For 12 films with (010) faces, the mean nearest-neighbour distance, density of states near the Fermi level and surface energy given here were obtained from calculations with PBE, performed in CP2K.

```
crystal       crystal structure    film  mean nearest-neighbour distance (Å)  DOS within 0.2 eV of the Fermi level (states/eV per atom)  surface energy (J/m²)
Hg(010)                     bcc  11.3 Å                               3.3595                                                       0.17                  0.106
WP2(010)                 Cmc2_1  22.3 Å                               2.2857                                                       0.28                  1.435
WMoO4(010)                 Cmmm  10.5 Å                               1.9550                                                       0.42                  1.282
Ni2SiGe(010)             Pmc2_1  11.3 Å                               2.3091                                                       0.50                  1.927
ZrTiSi2(010)             P2_1/m   5.6 Å                               2.5061                                                       0.52                  1.812
PdTeSe(010)                C2/m   4.0 Å                               2.5330                                                       0.55                  0.379
CuSe2(010)                 Pnnm  15.6 Å                               2.4537                                                       0.60                  0.152
YNi(010)                   Pnma  10.3 Å                               2.6036                                                       0.72                  1.290
HfTiN(010)                 Cmmm  11.2 Å                               2.1346                                                       0.84                  2.630
WMo(010)                   Cmmm   4.5 Å                               2.5843                                                       1.01                  2.905
TiMo(010)                  Cmmm   7.0 Å                               2.6827                                                       1.27                  2.188
Pd2Ir(010)                 Cmmm  17.4 Å                               2.7103                                                       1.67                  2.441
```

Crystals with a higher surface energy generally have a higher density of states near the Fermi level as well, although the relation is not strict. WP2(010) and CuSe2(010) do not follow the tendency. The surface energy is 1.435 J/m² for WP2(010) and 0.152 J/m² for CuSe2(010), so higher for WP2(010), while the density of states near the Fermi level of WP2(010) (0.28 states/eV per atom) is lower than that of CuSe2(010) (0.60 states/eV per atom). The values of the density of states near the Fermi level span the interval between 0.17 states/eV per atom, found for Hg(010), and 1.67 states/eV per atom, found for Pd2Ir(010).